### Crystals of space group P4/nmm that contain fluorine compared by band gaps

This section collects band gaps for 7 crystals of space group P4/nmm that contain fluorine. The values are results of r2SCAN+rVV10 calculations carried out with VASP 6.6.1. The geometries were taken from an earlier relaxation with PBE. Only the mean atomic mass is not a calculated quantity here. It is fixed by the formula.

```
crystal  band gap (eV)  mean atomic mass (u)
BaCdSbF           0.58                 97.62
BaFeSbF           0.00                 83.48
BaMnSbF           1.03                 83.26
SrIF              4.91                 77.84
BaClF             5.89                 63.93
SrBrF             5.76                 62.17
SrClF             6.47                 47.36
```

- At the upper end of the band gap column stands SrClF with 6.47 eV. At the lower end stands BaFeSbF with 0.00 eV.
- When the crystals are compared pairwise, the one with the higher mean atomic mass mostly has the smaller band gap.
- Not every pair follows the rule. For BaCdSbF the mean atomic mass is 97.62 u and for BaFeSbF it is 83.48 u, yet the band gap of BaCdSbF (0.58 eV) is larger than that of BaFeSbF (0.00 eV).
- If the table is split into the 3 crystals that contain antimony and the remainder, the mean band gap is 0.54 eV in the first group and 5.76 eV in the second.